For 20 crystals that contain oxygen, the table gives the mean nearest-neighbour distance and formation energy as calculated with r2SCAN. The calculations were run in the unnamed plane-wave code. The mean atomic mass column does not come from the calculations but from the chemical formula.

```json
[
  {"crystal": "Mg2GeO4 (I-42d)", "mean nearest-neighbour distance (Å)": 1.82, "mean atomic mass (u)": 26.46, "formation energy (eV/atom)": -2.50},
  {"crystal": "TiSiO4 (P4_122)", "mean nearest-neighbour distance (Å)": 1.67, "mean atomic mass (u)": 23.32, "formation energy (eV/atom)": -3.08},
  {"crystal": "Ba3ZrPb2O9 (P4/mmm)", "mean nearest-neighbour distance (Å)": 2.29, "mean atomic mass (u)": 70.77, "formation energy (eV/atom)": -2.47},
  {"crystal": "Sr5CaNb2O8 (I4/mmm)", "mean nearest-neighbour distance (Å)": 2.43, "mean atomic mass (u)": 49.50, "formation energy (eV/atom)": -2.39},
  {"crystal": "SrZrTiPbO6 (I-4)", "mean nearest-neighbour distance (Å)": 2.11, "mean atomic mass (u)": 52.99, "formation energy (eV/atom)": -3.06},
  {"crystal": "AgWO3 (cubic perovskite)", "mean nearest-neighbour distance (Å)": 2.11, "mean atomic mass (u)": 67.94, "formation energy (eV/atom)": -1.60},
  {"crystal": "La2InFeO6 (R-3)", "mean nearest-neighbour distance (Å)": 2.10, "mean atomic mass (u)": 54.45, "formation energy (eV/atom)": -2.74},
  {"crystal": "Sr2HfPbO6 (P4/mmm)", "mean nearest-neighbour distance (Å)": 2.24, "mean atomic mass (u)": 65.69, "formation energy (eV/atom)": -2.72},
  {"crystal": "HfTiPb2O6 (I4/m)", "mean nearest-neighbour distance (Å)": 2.12, "mean atomic mass (u)": 73.68, "formation energy (eV/atom)": -2.63},
  {"crystal": "NbSiO4 (Cmmm)", "mean nearest-neighbour distance (Å)": 1.82, "mean atomic mass (u)": 30.83, "formation energy (eV/atom)": -2.78},
  {"crystal": "BaAlGaO4 (P6_3)", "mean nearest-neighbour distance (Å)": 1.92, "mean atomic mass (u)": 42.58, "formation energy (eV/atom)": -2.87},
  {"crystal": "Al2W2S5O3 (Imm2)", "mean nearest-neighbour distance (Å)": 2.05, "mean atomic mass (u)": 52.50, "formation energy (eV/atom)": -1.35},
  {"crystal": "SrGa2Ge2O8 (P-3)", "mean nearest-neighbour distance (Å)": 1.81, "mean atomic mass (u)": 38.49, "formation energy (eV/atom)": -2.18},
  {"crystal": "Sr2Ni2S5O (Amm2)", "mean nearest-neighbour distance (Å)": 2.30, "mean atomic mass (u)": 46.89, "formation energy (eV/atom)": -1.12},
  {"crystal": "Sr2CdWO6 (Fm-3m)", "mean nearest-neighbour distance (Å)": 2.14, "mean atomic mass (u)": 56.75, "formation energy (eV/atom)": -2.57},
  {"crystal": "Li2HIO (Pnma)", "mean nearest-neighbour distance (Å)": 1.71, "mean atomic mass (u)": 31.56, "formation energy (eV/atom)": -1.61},
  {"crystal": "MoO2 (fluorite)", "mean nearest-neighbour distance (Å)": 2.13, "mean atomic mass (u)": 42.65, "formation energy (eV/atom)": -1.98},
  {"crystal": "Zr2NbVO8 (I-4)", "mean nearest-neighbour distance (Å)": 1.95, "mean atomic mass (u)": 37.86, "formation energy (eV/atom)": -3.24},
  {"crystal": "Ba4Zr2HfPbO12 (I4/mmm)", "mean nearest-neighbour distance (Å)": 2.27, "mean atomic mass (u)": 65.47, "formation energy (eV/atom)": -3.19},
  {"crystal": "Ba2Tl2CuO6 (I4/mmm)", "mean nearest-neighbour distance (Å)": 2.12, "mean atomic mass (u)": 76.63, "formation energy (eV/atom)": -1.59}
]
```

Of all the crystals here, Sr2Ni2S5O has the highest formation energy (-1.12 eV/atom), while Zr2NbVO8 has the lowest (-3.24 eV/atom). The formation energy does not follow the mean atomic mass in any obvious pattern here. The mean atomic mass is almost the same for SrZrTiPbO6 and Al2W2S5O3, 52.99 u and 52.50 u, while the formation energy differs clearly, -3.06 eV/atom against -1.35 eV/atom. Taking the 4 crystals that contain zirconium on their own, their formation energy averages -2.99 eV/atom, against -2.23 eV/atom for the rest. These results don't settle whether the crystals can be made. Some of them exist only on paper.